For 15 point defects in crystals that contain arsenic, the maximum shift of a host atom, outward shift of the neighbours and defect formation energy given below were calculated with SevenNet-0+D3(BJ) in SevenNet.

| crystal | crystal structure | defect | max. shift of a host atom (Å) | mean outward shift of neighbours (Å) | defect formation energy (eV) |
|---|---|---|---|---|---|
| Ga5Sb2As3 | R3m | As vacancy (site 3 of 3), cell of 29 atoms | 1.87 | -0.52 | 1.6 |
| AlGa2InAsP3 | Pm | As vacancy, cell of 31 atoms | 0.98 | -0.38 | 2.2 |
| Ga3AsN2 | Cmc2_1 | As vacancy, cell of 35 atoms | 0.72 | -0.36 | 1.5 |
| AlIn2SbAs2 | P3m1 | Sb vacancy, cell of 23 atoms | 0.64 | -0.49 | 1.0 |
| In3As2P | I-4m2 | As vacancy, −1.5% biaxial strain in the (001) plane, cell of 29 atoms | 0.56 | -0.54 | 1.3 |
| AlAs | zinc blende | As vacancy, cell of 31 atoms | 0.49 | -0.49 | 3.2 |
| GaInAs2 | R3m | In vacancy, cell of 27 atoms | 0.48 | -0.44 | 1.6 |
| Al2SbAs | P3m1 | Al vacancy (next to 3 As and 1 Sb), cell of 35 atoms | 0.28 | -0.17 | 1.7 |
| In3SbAs2 | Pm | Sb-on-In antisite (site 1 of 6), cell of 24 atoms | 0.21 | 0.06 | 0.9 |
| InAs | zinc blende | In-on-As antisite, cell of 32 atoms | 0.10 | 0.10 | 0.9 |
| Al5GaAs3P3 | P3m1 | P-on-As antisite (site 2 of 3), cell of 48 atoms | 0.09 | -0.07 | -0.3 |
| AlGa5As4P2 | Pm | P-on-As antisite (site 3 of 4), cell of 24 atoms | 0.07 | -0.07 | -0.2 |
| Ga6Sb5As | P3m1 | As-on-Ga antisite (site 1 of 6), cell of 36 atoms | 0.07 | 0.06 | 0.9 |
| BAs | zinc blende | B vacancy, cell of 53 atoms | 0.06 | -0.06 | 0.7 |
| GaAs | zinc blende | Ga-on-As antisite, cell of 54 atoms | 0.01 | 0.01 | 1.9 |

The In-on-As antisite in InAs has the largest outward shift of the neighbours in the table, at 0.10 Å, and the As vacancy in In3As2P the smallest, at -0.54 Å. Crystals with a larger maximum shift of a host atom tend to have a smaller outward shift of the neighbours. Compared with the B vacancy in BAs, the In-on-As antisite in InAs has a larger maximum shift of a host atom (0.10 Å against 0.06 Å) but a larger outward shift of the neighbours (0.10 Å against -0.06 Å), contrary to the trend.

Energies are for neutral defects, with the pure elements as the source and sink of exchanged atoms.